**Computed density, maximum zone-centre phonon frequency without LO shift, volume per atom and formation energy of crystals of space group I-4m2 that contain arsenic**

The table lists 10 crystals of space group I-4m2 that contain arsenic. For each, the density, maximum zone-centre phonon frequency without LO shift, volume per atom and formation energy come from MACE-MPA-0 calculations run in MACE 0.3.16.

```
crystal,density (g/cm³),"max. phonon at Γ, no LO shift (cm⁻¹)",volume per atom (Å³),formation energy (eV/atom)
AlGa2AsP2,3.87,411,21.7,-0.47
Al5As4P,3.39,404,22.8,-0.51
Ga5As4P,4.89,335,23.1,-0.36
Al4GaSb2As3,4.18,334,25.7,-0.33
Al3SbAs2,3.86,326,25.3,-0.35
In5As4P,5.17,296,29.1,-0.24
VAlAs2Br2,4.67,294,23.0,-0.33
In5Sb2As3,5.38,203,32.2,-0.18
BaCoPtAs2,8.36,189,21.5,-0.62
BaNiPdAs2,6.95,187,21.6,-0.67
```

On the whole, the formation energy is higher where the volume per atom is larger. An exception is Al3SbAs2: its volume per atom is larger than that of VAlAs2Br2 (25.3 Å³ against 23.0 Å³), yet its formation energy is lower (-0.35 eV/atom against -0.33 eV/atom). The volume per atom of AlGa2AsP2 is 21.7 Å³, that of BaNiPdAs2 21.6 Å³, almost equal. Their formation energies differ clearly, -0.47 eV/atom against -0.67 eV/atom.